### Calculated electron affinity, minimum direct gap and ionisation energy of films with (001) faces

Below are 12 films with (001) faces with their electron affinity, minimum direct gap and ionisation energy. Every value comes from a PBEsol calculation in VASP 6.6.1. All calculations start from structures that had been relaxed with PBE.

| crystal | crystal structure | film | electron affinity (eV) | minimum direct gap (eV) | ionisation energy (eV) |
|---|---|---|---|---|---|
| KBr(001) | rock salt | 10.1 Å | 1.67 | 4.2 | 5.90 |
| LaAsO3(001) | P2_1/m | 6.1 Å | 2.00 | 3.2 | 5.11 |
| YN(001) | rock salt | 7.4 Å | 2.98 | 0.3 | 3.25 |
| PbS(001) | rock salt | 9.0 Å | 3.64 | 0.9 | 4.58 |
| Si3Ge(001) | P2/m | 13.5 Å, H-capped | 3.79 | 0.6 | 4.40 |
| SiGe4(001) | C2/m | 16.5 Å, H-capped | 3.80 | 0.8 | 4.56 |
| SiGe(001) | Pmma | 16.8 Å, H-capped | 3.86 | 0.7 | 4.61 |
| Si(001) | Cmcm | 19.1 Å, H-capped | 3.93 | 0.5 | 4.38 |
| CaMoO4(001) | I4_1/a | 11.6 Å | 4.24 | 3.3 | 7.51 |
| ScNbO4(001) | I4_1/a | 10.6 Å | 4.39 | 3.4 | 7.65 |
| TiO2(001) | I4_1/amd | 7.3 Å | 4.79 | 1.8 | 6.31 |
| Si2SnO6(001) | C2/c | 5.1 Å | 5.15 | 1.9 | 6.95 |

- ScNbO4(001) has the highest ionisation energy in the table, 7.65 eV, and YN(001) has the lowest, at 3.25 eV.
- In general, the ionisation energy is higher where the minimum direct gap is larger, though not in every case.
- The tendency does not hold for KBr(001) and CaMoO4(001). The minimum direct gap of KBr(001) is larger (4.2 eV against 3.3 eV), but its ionisation energy is lower (5.90 eV against 7.51 eV).
- A mean ionisation energy of 6.71 eV holds for the 5 crystals that contain oxygen, against 4.53 eV for the rest.